Maximum atomic spin moment and maximum gap near the Fermi level in point defects in crystals that contain zinc

I calculated the maximum atomic spin moment and maximum gap near the Fermi level of 6 point defects in crystals that contain zinc with PBE+D4, using CP2K, and the table lists the results. Before these calculations I relaxed the crystal structures with a different method, PBE.

```
crystal,crystal structure,defect,max. spin moment of an atom (μB),max. gap near the Fermi level (eV)
ZnCdTeSe,R3m,"Cd vacancy, cell of 27 atoms",0.000,0.92
MgZn2SeS2,P3m1,"Mg vacancy, cell of 23 atoms",0.000,1.86
Mg5Zn2O7,C2/m,"Mg vacancy (site 3 of 3), cell of 41 atoms",0.236,2.86
Li6ZnCl8,Fm-3m,"F interstitial, cell of 31 atoms",0.511,3.33
Mg2ZnO3,P-3m1,"N-doped, cell of 24 atoms",0.639,2.08
Na2ZnSe2,Ibam,25% N,0.871,0.81
```

Sorting the crystals by maximum gap near the Fermi level brings no clear order into their maximum atomic spin moment. Among the crystals that contain selenium, 3 in all, the maximum gap near the Fermi level averages 1.20 eV. The remaining crystals average 2.76 eV. No crystal here exceeds the maximum gap near the Fermi level of the F interstitial in Li6ZnCl8, which is 3.33 eV, and none falls below that of Na2ZnSe2 with 25% N, which is 0.81 eV.